### Films with (11-20) faces: mean nearest-neighbour distance, minimum direct gap and electron affinity

Below are the mean nearest-neighbour distance, minimum direct gap and electron affinity of 6 films with (11-20) faces, all calculated in the unnamed code at the PBE level.

| crystal | crystal structure | film | mean nearest-neighbour distance (Å) | minimum direct gap (eV) | electron affinity (eV) |
|---|---|---|---|---|---|
| Bi(11-20) | R-3m | 6.9 Å | 2.953 | 0.403 | 4.26 |
| MgHgTeSe(11-20) | R3m | 9.0 Å | 2.656 | 1.410 | 4.09 |
| MgZnSe2(11-20) | P3m1 | 10.4 Å | 2.475 | 2.222 | 3.73 |
| ZnSe(11-20) | – | 8 Å, Se at the surface | 2.421 | 2.078 | 3.79 |
| ZnBe3Te2S2(11-20) | R3m | 9.6 Å | 2.223 | 2.268 | 3.58 |
| RbScO2(11-20) | P6_3/mmc | 6.6 Å | 2.195 | 2.305 | 1.00 |

Crystals with a larger mean nearest-neighbour distance mostly have a larger electron affinity as well. The trend fails for MgZnSe2(11-20) against ZnSe(11-20). With the larger mean nearest-neighbour distance (2.475 Å against 2.421 Å), MgZnSe2(11-20) has the smaller electron affinity (3.73 eV against 3.79 eV). ZnBe3Te2S2(11-20) and RbScO2(11-20) almost match in mean nearest-neighbour distance (2.223 Å against 2.195 Å). Their electron affinities, 3.58 eV and 1.00 eV, do not. The mean nearest-neighbour distance is largest for Bi(11-20), at 2.953 Å, and smallest for RbScO2(11-20), at 2.195 Å.